For 9 point defects in crystals that contain selenium, the distance to the site's neighbours and change in volume per atom were calculated with PBE, using Quantum ESPRESSO 7.5, and are given in the following table.

| crystal | crystal structure | defect | mean distance to neighbours (Å) | change in volume (%) |
|---|---|---|---|---|
| Pb2SeS | Pm | 25% As | 3.00 | −2.18 |
| MgGeSeS | Pmm2 | Cu-doped, cell of 32 atoms | 2.79 | −1.40 |
| Zn5SeS4 | R3m | 5% Li | 2.42 | −0.44 |
| PdSe2 | Pa-3 | 12.5% Cl | 2.72 | −0.39 |
| In2Cu2Se3S | C2 | 8.33% As | 2.50 | 0.05 |
| CdHgTeSe | Pmm2 | 12.5% Cl | 3.11 | 0.99 |
| RhSe2 | Pa-3 | 12.5% Sb | 2.60 | 2.26 |
| Sn2TeSe | R-3m | 25% I | 3.45 | 2.68 |
| RuSe2 | Pnnm | 12.5% I | 2.67 | 5.46 |

Within this table, the change in volume per atom and the distance to the site's neighbours show no clear relation. Of the crystals listed, 4 contain sulfur. Their mean change in volume per atom is −0.99 %, while that of the others is 2.20 %.